This entry covers 10 crystals that contain boron. Their volume per atom, formation energy and maximum atomic spin moment were calculated with PBE, using VASP 6.6.1.

```
crystal     structure  volume per atom (Å³)  formation energy (eV/atom)  max. spin moment of an atom (μB)
Sc3Fe20B6       Fm-3m                  10.8                      -0.266                              2.17
CrRh6B3            Cm                  11.6                      -0.270                              2.03
Mn3Mo3B4           Pm                  10.2                      -0.438                              1.89
FeMo2B2        Pmc2_1                  10.5                      -0.453                              1.81
Mg2CrIr5B2     P4/mbm                  13.1                      -0.409                              1.66
Fe3Ni2IrB6       Amm2                   8.4                      -0.282                              1.20
Ta7Mn3B8       P6/mmm                  10.9                      -0.710                              0.94
TiCrIr2B2       P-62m                  11.3                      -0.622                              0.88
Cr21Mo2B6       Fm-3m                  10.8                      -0.145                              0.80
Mg2Ni3B        P4_332                  11.7                      -0.240                              0.00
```

Knowing the volume per atom of a crystal in this table says little about its formation energy. Ta7Mn3B8 and Cr21Mo2B6 match closely in volume per atom (10.9 Å³, 10.8 Å³). Their formation energy values of -0.710 eV/atom and -0.145 eV/atom do not. The formation energy is highest for Cr21Mo2B6, with -0.145 eV/atom. It is lowest for Ta7Mn3B8, with -0.710 eV/atom. Calculations of this kind do not show whether all of these crystals can be made. Some exist only on paper.